The table lists the density and volume per atom of 7 crystals of four elements, calculated with HSE06 in the unnamed code. The mean atomic mass column derives from the formula of each crystal, not from the calculations.

| crystal | structure | density (g/cm³) | mean atomic mass (u) | volume per atom (Å³) |
|---|---|---|---|---|
| Ba2ScAl3O8 | P3 | 3.97 | 38 | 15.8 |
| LiIn2BiS2 | I-4m2 | 5.17 | 85 | 27.3 |
| Y2Sc4As3Te3 | P-1 | 5.55 | 80 | 24.1 |
| ZrTiZn2O6 | R3 | 5.57 | 37 | 10.9 |
| MgGaInO4 | R3m | 5.59 | 39 | 11.6 |
| TaVSi2As2 | P4mm | 8.10 | 73 | 15.0 |
| HfTi2NbN4 | P4/mmm | 8.52 | 53 | 10.3 |

Ba2ScAl3O8 marks the lower end of the density values with 3.97 g/cm³, and HfTi2NbN4 the upper end with 8.52 g/cm³. Ranking the crystals by volume per atom and by density gives broadly opposite orders, with a larger volume per atom usually meaning a lower density. The tendency does not hold between TaVSi2As2 and ZrTiZn2O6: the volume per atom is 15.0 Å³ for TaVSi2As2 and 10.9 Å³ for ZrTiZn2O6, but the density is 8.10 g/cm³ for TaVSi2As2 and 5.57 g/cm³ for ZrTiZn2O6, so TaVSi2As2 has the higher density. The larger volume per atom of TaVSi2As2 would on its own lower the density, but the mean atomic mass of TaVSi2As2, 73 u, exceeds that of ZrTiZn2O6, 37 u, by enough to make TaVSi2As2 the denser crystal. The 3 crystals that contain oxygen have a mean density of 5.04 g/cm³, the others a mean of 6.83 g/cm³.